## Crystals of space group Fm-3m that contain platinum: formation energy and volume per atom

The table lists the formation energy and volume per atom of 9 crystals of space group Fm-3m that contain platinum. All values were calculated with PBE in VASP 6.6.1.

| crystal | formation energy (eV/atom) | volume per atom (Å³) |
|---|---|---|
| FePt7Ru8Bi8 | 0.212 | 19.51 |
| NiCu6Pt | −0.052 | 12.39 |
| Cu3Pt | −0.085 | 13.04 |
| Cs2AuPtH6 | −0.170 | 17.00 |
| LiPt7 | −0.255 | 15.11 |
| Cs2AuPtO6 | −0.296 | 15.44 |
| Pr6MnCd16Pt7 | −0.408 | 21.91 |
| Rb2PtCl6 | −1.272 | 29.62 |
| Cs2AuPtF6 | −1.706 | 19.53 |

There is a negative tendency. Where the formation energy is higher, the volume per atom is mostly smaller. An exception: FePt7Ru8Bi8 has a higher formation energy than LiPt7 (0.212 eV/atom against −0.255 eV/atom). Its volume per atom is larger all the same (19.51 Å³ against 15.11 Å³).